**Calculated volume per atom and density for crystals that contain beryllium**

Unnamed-code calculations at the PBE level provide the volume per atom and density listed here for 18 crystals that contain beryllium.

| crystal | structure | volume per atom (Å³) | density (g/cm³) |
|---|---|---|---|
| Zn7BeO8 | Cm | 11.53 | 5.4 |
| BeTe3 | P-4m2 | 30.44 | 5.3 |
| Zn3BeSe4 | Pmn2_1 | 21.84 | 5.0 |
| Be5Te2 | R-3m | 16.09 | 4.4 |
| Be3Te2S | Imm2 | 19.71 | 4.4 |
| Be2Ga2C3 | R-3m | 11.51 | 4.0 |
| BeCd2Te3 | P4/mmm | 43.42 | 3.9 |
| Be3AgS4 | Pm-3m | 14.24 | 3.8 |
| Be3TeO2 | P4mm | 13.68 | 3.8 |
| Be2Te | rutile | 21.55 | 3.7 |
| BeGe2 | P4_2/mmc | 29.75 | 2.9 |
| Be3TeO2 | P6/mmm | 21.05 | 2.5 |
| BeS | P-42_1c | 15.05 | 2.3 |
| Be4C | I422 | 7.45 | 2.1 |
| Be2S | Pnma | 15.05 | 1.8 |
| Mg2Be | P6/mmm | 17.67 | 1.8 |
| KBe5C2 | P6/mmm | 13.03 | 1.7 |
| LiBe | zinc blende | 21.13 | 0.6 |

With 43.42 Å³, BeCd2Te3 has the largest volume per atom listed, while Be4C has the smallest at 7.45 Å³. No clear relation between volume per atom and density can be seen in this table. In these units, density in g/cm³ is 1.6605 times the mean atomic mass in u divided by the volume per atom in Å³. The 3 crystals that contain carbon have a mean volume per atom of 10.66 Å³, the others one of 20.81 Å³. A similar volume per atom does not imply a similar density: Be2Te and LiBe have 21.55 Å³ and 21.13 Å³, but 3.7 g/cm³ and 0.6 g/cm³.